## Calculated mean nearest-neighbour distance, density and band gap of crystals that contain barium

The following table contains calculated values of mean nearest-neighbour distance, density and band gap for 11 crystals that contain barium. The calculations were carried out in VASP 6.6.1 with PBEsol. The mean atomic mass is not calculated in the same way as the other columns. It is obtained from the formula alone.

| crystal | structure | mean atomic mass (u) | mean nearest-neighbour distance (Å) | density (g/cm³) | band gap (eV) |
|---|---|---|---|---|---|
| BaBe3O4 | P-62c | 28.55 | 1.731 | 4.387 | 4.22 |
| BaPO3 | P2_1/c | 43.26 | 1.770 | 4.144 | 5.19 |
| BaLaCuBO5 | P4bm | 47.84 | 1.852 | 6.265 | 0.00 |
| BaHfSb2O8 | P-3m1 | 57.28 | 1.971 | 5.378 | 2.37 |
| Ba3SrCu4O8 | Cm | 55.11 | 2.047 | 5.858 | 0.00 |
| Ba2Li3LaO7 | Pmmm | 42.03 | 2.112 | 5.151 | 0.00 |
| BaCaHfSnO6 | F-43m | 57.06 | 2.216 | 6.904 | 3.82 |
| Ba3Au2O6 | I4/mmm | 81.99 | 2.260 | 8.113 | 0.00 |
| Ba3P2S8 | P-3m1 | 56.19 | 2.281 | 3.796 | 1.76 |
| BaO2 | I4_1/amd | 56.44 | 2.334 | 3.940 | 0.00 |
| BaCl2 | P-62m | 69.41 | 3.124 | 4.047 | 4.39 |

For BaCl2, the mean nearest-neighbour distance is largest in the table, at 3.124 Å. For BaBe3O4, it is smallest, at 1.731 Å. In general, the mean nearest-neighbour distance tends to be larger where the mean atomic mass is higher. This is a tendency, not a strict rule.

The trend does not hold everywhere. Compared with Ba3P2S8, BaHfSb2O8 has a higher mean atomic mass (57.28 u against 56.19 u), but its mean nearest-neighbour distance is smaller (1.971 Å against 2.281 Å). Another exception is seen when BaLaCuBO5 is compared with Ba2Li3LaO7. Although the mean atomic mass of BaLaCuBO5 is higher (47.84 u versus 42.03 u), the mean nearest-neighbour distance of BaLaCuBO5 is smaller, with 1.852 Å against 2.112 Å.